Here we look at 13 crystals of three elements. Their effective hole mass and minimum direct gap were calculated in VASP 6.6.1 with PBE+D3(BJ), and the table below shows the results. All calculations start from structures that were relaxed with PBEsol in a previous step. Keep in mind that the mean atomic mass needs no calculation at all: the formula alone determines it.

```
crystal	structure	hole mass (mₑ)	minimum direct gap (eV)	mean atomic mass (u)
SrCa2F6	P-3m1	2.42	7.37	31.31
BiSbO4	P2_1/c	1.25	1.59	65.79
Cu5BrCl4	I4/mmm	0.67	1.44	53.94
CaLi4N2	I4_1/amd	3.29	1.61	13.69
CdHg2Te3	C2	0.52	0.63	149.40
RbPb2I5	I4/mcm	0.93	1.94	141.80
Li5BrCl4	I4/mmm	0.97	6.09	25.64
SiGe3O8	P2/m	1.29	2.15	31.16
Cu2ICl	P3m1	0.49	0.57	72.36
SiGe3O8	R-3	0.93	1.66	31.16
Mg5TeS4	R3m	0.45	1.22	37.74
Si3GeO8	C2/m	1.28	3.91	23.74
Si3GeO8	C2	2.48	4.62	23.74
```

Of all the crystals here, CaLi4N2 has the largest effective hole mass (3.29 mₑ), while Mg5TeS4 has the smallest (0.45 mₑ). There is a general tendency in the table for the mean atomic mass to decrease as the effective hole mass increases. Not every pair follows the trend. Compare RbPb2I5 and Mg5TeS4: the effective hole mass is 0.93 mₑ for RbPb2I5 and 0.45 mₑ for Mg5TeS4, while the mean atomic mass is 141.80 u and 37.74 u, so here the mean atomic mass is higher for the crystal whose effective hole mass is larger. Grouping the crystals gives the following means for the effective hole mass: 0.71 mₑ for the 3 that contain chlorine, and 1.48 mₑ for the remainder.